Calculations with PBEsol, performed in GPAW, provide the electron affinity and ionisation energy of the 13 films that contain zirconium shown below.

```
crystal         crystal structure                    film  electron affinity (eV)  ionisation energy (eV)
YZrHCl(11-20)                 R3m                   7.0 Å                     2.9                     2.9
ZrPtSi(110)          half-Heusler                  10.7 Å                     3.8                     3.9
ZrCoBi(110)          half-Heusler                  10.9 Å                     3.9                     4.1
ZrPtGe(110)          half-Heusler                   4.3 Å                     4.0                     4.1
Ba2ZrS4(100)               I4/mmm                   4.9 Å                     3.1                     4.8
Zr3Hf2O10(100)                  –  9 Å, Hf at the surface                     2.0                     5.2
Sr2ZrTiO6(100)               I4/m                   5.6 Å                     1.8                     5.4
Zr3Sn2O10(100)                  –  9 Å, Sn at the surface                     5.1                     5.6
ZrSiO4(100)                 I-4m2                   5.6 Å                     2.7                     5.9
ZrTiO4(001)                  C2/m                  14.4 Å                     3.7                     6.3
ZrGeO4(010)                  Cmmm                  10.0 Å                     6.3                     7.0
ZrO2(001)                  P2_1/c                   5.2 Å                     3.2                     7.1
ZrHfO4(100)                  P2_1                   5.0 Å                     3.9                     7.4
```

For the crystals listed, the electron affinity varies without any clear dependence on the ionisation energy. Of the crystals listed, ZrGeO4(010) has the largest electron affinity, at 6.3 eV, and Sr2ZrTiO6(100) has the smallest, at 1.8 eV. With almost equal ionisation energy values of 7.0 eV and 7.1 eV, ZrGeO4(010) and ZrO2(001) nevertheless show distinctly different electron affinity values, 6.3 eV and 3.2 eV.